Using GPAW 26.7.0 with r2SCAN, we computed the electron affinity, ionisation energy, surface energy and band gap of 14 films with (110) faces. The results are listed in the table.

\begin{tabular}{lrrrrrr}
\hline
crystal & crystal structure & film & electron affinity (eV) & ionisation energy (eV) & surface energy (J/m²) & band gap (eV) \\
\hline
CdS(110) & zinc blende & 8.2 Å & 4.2 & 6.3 & 0.46 & 2.05 \\
BP(110) & zinc blende & 6.4 Å & 5.1 & 6.0 & 2.07 & 0.89 \\
AlP(110) & zinc blende & 13.5 Å & 4.5 & 6.0 & 1.04 & 1.43 \\
AlN(110) & zinc blende & 13.9 Å & 2.5 & 5.8 & 2.52 & 3.26 \\
RbBr(110) & rock salt & 7.4 Å & 1.3 & 5.6 & 0.23 & 4.28 \\
CdGeAs2(110) & I-42d & 6.4 Å & 4.7 & 5.4 & 0.60 & 0.68 \\
ZnSnAs2(110) & I-42d & 4.1 Å & 4.2 & 5.3 & 0.56 & 1.15 \\
HgCdTe2(110) & Pmc2\_1 & 11.9 Å & 4.2 & 5.3 & 0.18 & 1.13 \\
GaAs(110) & zinc blende & 16.1 Å & 4.0 & 5.2 & 0.72 & 1.22 \\
CdSnAs2(110) & I-42d & 8.6 Å & 4.3 & 5.2 & 0.56 & 0.88 \\
Al2InN3(110) & Cmc2\_1 & 4.9 Å & 3.8 & 5.1 & 2.12 & 1.33 \\
PbSe(110) & rock salt & 8.8 Å & 3.4 & 4.8 & 0.30 & 1.38 \\
SnTe(110) & rock salt & 9.1 Å & 3.9 & 4.6 & 0.20 & 0.71 \\
SrSe(110) & rock salt & 13.2 Å & 1.9 & 4.3 & 0.81 & 2.37 \\
\hline
\end{tabular}

The electron affinity ranged from 1.3 eV for RbBr(110) to 5.1 eV for BP(110). When the crystals were compared, those with a larger band gap mostly had a smaller electron affinity. AlP(110) and SnTe(110) went against this. With 1.43 eV, AlP(110) had a larger band gap than SnTe(110), which had 0.71 eV. Even so, the electron affinity of AlP(110), 4.5 eV, was larger than that of SnTe(110), 3.9 eV.